Here we compare 16 films with (001) faces by their electron affinity, ionisation energy and minimum direct gap. Every value comes from a PBE calculation in CP2K.

```
crystal,crystal structure,film,electron affinity (eV),ionisation energy (eV),minimum direct gap (eV)
GeSnO4(001),P2/c,5.1 Å,5.8,8.43,2.7
ZnO(001),rock salt,12.8 Å,4.6,5.21,1.9
CoSbS(001),P2_13,11.7 Å,4.5,4.70,0.2
AgCl(001),rock salt,5.6 Å,4.5,5.84,2.2
ZnF2(001),rutile,6.3 Å,4.5,8.33,4.0
ZrGeO4(001),I4_1/a,5.3 Å,3.9,7.36,3.5
Al2O3(001),C2/m,16.5 Å,3.8,6.56,2.7
Hf3W2O10(001),–,"8 Å, W at the surface",3.6,3.95,0.5
Ge(001),diamond,"5.7 Å, H-capped",3.5,5.20,1.7
YSc4N5(001),I4/m,9.2 Å,3.2,3.43,0.2
ScAlO3(001),Pnma,5.0 Å,2.9,6.01,3.2
PbCO3(001),Pnma,12.8 Å,2.7,5.82,3.1
NaBr(001),rock salt,12.1 Å,2.4,6.61,4.2
Li2HIO(001),Pnma,13.2 Å,2.0,5.77,3.8
MgF2(001),rutile,9.3 Å,1.8,7.96,6.1
YTaO4(001),P2_1,5.4 Å,1.0,3.55,2.8
```

Where the ionisation energy is higher, the minimum direct gap tends to be larger too. The trend does not hold for GeSnO4(001) and Li2HIO(001). The ionisation energy of GeSnO4(001) (8.43 eV) exceeds that of Li2HIO(001) (5.77 eV), while the minimum direct gap of GeSnO4(001) (2.7 eV) is smaller than the 3.8 eV of Li2HIO(001). ZnO(001) likewise defies the tendency when set against YTaO4(001). Its ionisation energy reaches 5.21 eV, while YTaO4(001) stops at 3.55 eV. Yet the minimum direct gap of ZnO(001), 1.9 eV, is smaller than that of YTaO4(001), 2.8 eV.